This table covers 11 films with (010) faces that contain sulfur. For each crystal it gives surface energy, electron affinity and minimum direct gap, as calculated with PBE in VASP 6.6.1.

| crystal | crystal structure | film | surface energy (J/m²) | electron affinity (eV) | minimum direct gap (eV) |
|---|---|---|---|---|---|
| Na2S(010) | Pnma | 4.3 Å | 0.31 | 1.57 | 1.626 |
| K2TaAgS4(010) | Fddd | 16.9 Å | 0.19 | 3.21 | 1.908 |
| Pb5Se4S(010) | Immm | 12.4 Å | 0.14 | 3.45 | 1.068 |
| GeSnTeS(010) | Cm | 6.3 Å | 0.29 | 4.13 | 0.925 |
| CuSbS2(010) | Pnma | 3.8 Å | 0.12 | 4.14 | 1.137 |
| AlGa3S6(010) | Cm | 3.7 Å | 0.24 | 4.28 | 1.358 |
| As2Te2S(010) | C2/m | 7.7 Å | 0.13 | 4.32 | 0.795 |
| Cd4SeS3(010) | Cm | 10.6 Å | 0.29 | 4.34 | 1.619 |
| InCuSeS(010) | Cc | 12.2 Å | 0.33 | 4.53 | 0.486 |
| GaInS3(010) | Cm | 5.7 Å | 0.11 | 4.67 | 1.332 |
| HfTiS4(010) | Pc | 12.4 Å | 0.74 | 5.19 | 0.998 |

No clear link between the surface energy and the minimum direct gap appears in these data.